## Minimum direct gap, mean nearest-neighbour distance and density calculated for crystals of space group P2_1/c

Calculated values of the minimum direct gap, mean nearest-neighbour distance and density for 14 crystals of space group P2_1/c are summarized below. The calculations used PBE as implemented in VASP.

| crystal | minimum direct gap (eV) | mean nearest-neighbour distance (Å) | density (g/cm³) |
|---|---|---|---|
| Mg3N2O8 | 5.139 | 1.53 | 2.676 |
| Mg3P2O8 | 5.156 | 1.66 | 2.661 |
| KAs2HO6 | 2.725 | 1.70 | 3.334 |
| Mg3As2O8 | 3.683 | 1.79 | 3.234 |
| GeTe2O6 | 3.862 | 1.91 | 4.939 |
| Li2ZnO2 | 2.323 | 1.92 | 3.442 |
| LiCoF4 | 0.391 | 1.92 | 3.503 |
| LaTaO4 | 3.600 | 2.04 | 7.613 |
| LaNbO4 | 2.170 | 2.04 | 5.683 |
| MgBeS4 | 2.151 | 2.21 | 2.699 |
| Pb2O3 | 1.128 | 2.22 | 9.425 |
| HfSnS4 | 0.266 | 2.53 | 5.154 |
| KSb | 0.666 | 3.24 | 3.355 |
| Cs2Se | 1.815 | 3.60 | 4.083 |

The values of the minimum direct gap span a range between HfSnS4, at 0.266 eV, and Mg3P2O8, at 5.156 eV. A larger mean nearest-neighbour distance is mostly accompanied by a smaller minimum direct gap in this set, though not in every case. Compared with LiCoF4, MgBeS4 has a larger mean nearest-neighbour distance (2.21 Å versus 1.92 Å) but a minimum direct gap that is larger (2.151 eV versus 0.391 eV), contrary to the general tendency. GeTe2O6 and KAs2HO6 also depart from the trend. Although GeTe2O6 has the larger mean nearest-neighbour distance of the two, 1.91 Å compared with 1.70 Å, its minimum direct gap is larger, 3.862 eV against 2.725 eV. In the series Mg3N2O8 5.139 eV, Mg3P2O8 5.156 eV, Mg3As2O8 3.683 eV, only one element changes, moving down a group of the periodic table, but the minimum direct gap does not change in one direction throughout. Taking only the 9 crystals that contain oxygen, the mean minimum direct gap comes to 3.310 eV. Over all other entries it is 1.058 eV. Volumes obtained with PBE are usually slightly larger than measured, which makes the densities slightly too low.